This table gives the density and Poisson's ratio of 9 crystals with the zinc-blende structure as calculated with PBEsol+D3 in SIESTA.

```
crystal  density (g/cm³)  Poisson's ratio
AlP                2.352           0.2799
BP                 2.970           0.1307
GaP                4.139           0.2483
InP                4.759           0.2946
GaAs               5.292           0.2509
GaSb               5.562           0.2486
InSb               5.695           0.3035
ZnO                5.776           0.4341
CdO                6.572           0.4327
```

The highest Poisson's ratio in this set belongs to ZnO (0.4341) and the lowest to BP (0.1307). As a rule, where the density is higher, the Poisson's ratio is higher too. Compare GaP with AlP: although GaP has the higher density, 4.139 g/cm³ as opposed to 2.352 g/cm³, its Poisson's ratio (0.2483) is lower than that of AlP (0.2799). For the 4 crystals that contain phosphorus, the Poisson's ratio averages 0.2384. The others average 0.3340.